For 8 gallium-doped crystals that contain sulfur, the distance to the site's neighbours and substitution energy given here come from SevenNet-0 calculations run in SevenNet.

| crystal | crystal structure | defect | mean distance to neighbours (Å) | substitution energy (eV) |
|---|---|---|---|---|
| CdPb2SeS2 | P3m1 | Ga-doped, cell of 24 atoms | 2.74 | 0.34 |
| MgCdS2 | R-3m | Ga-doped, cell of 28 atoms | 2.63 | 0.46 |
| Sn3Se4S2 | – | Ga-doped, sheet, cell of 27 atoms | 2.58 | 0.02 |
| Sn4SeS7 | R3m | Ga-doped, cell of 24 atoms | 2.51 | 0.05 |
| Zn3Hg2Se3S2 | R3m | Ga-doped, cell of 30 atoms | 2.38 | −1.15 |
| MgZn2CdS4 | R3m | Ga-doped, cell of 32 atoms | 2.37 | 0.25 |
| Cu2ZnSnS4 | I-4 | Ga-doped, cell of 32 atoms | 2.33 | −0.78 |
| Li2ZnSnS4 | I-4 | Ga-doped, cell of 32 atoms | 2.31 | −0.18 |

Crystals with a larger distance to the site's neighbours mostly have a higher substitution energy as well, though not without exception. Ga-doped Sn3Se4S2 and Ga-doped MgZn2CdS4 go against this tendency: Ga-doped Sn3Se4S2 has the larger distance to the site's neighbours (2.58 Å against 2.37 Å), yet its substitution energy is lower (0.02 eV against 0.25 eV). For the 3 crystals that contain cadmium, the mean substitution energy comes to 0.35 eV, while the other crystals give −0.41 eV. Ga-doped MgCdS2 has the highest substitution energy in the table (0.46 eV), and Ga-doped Zn3Hg2Se3S2 has the lowest substitution energy (−1.15 eV). Similar distances to the site's neighbours (2.38 Å for Ga-doped Zn3Hg2Se3S2, 2.37 Å for Ga-doped MgZn2CdS4) come here with clearly different substitution energies, −1.15 eV and 0.25 eV. Only neutral defects are considered. The pure elements serve as the source and sink for added or removed atoms.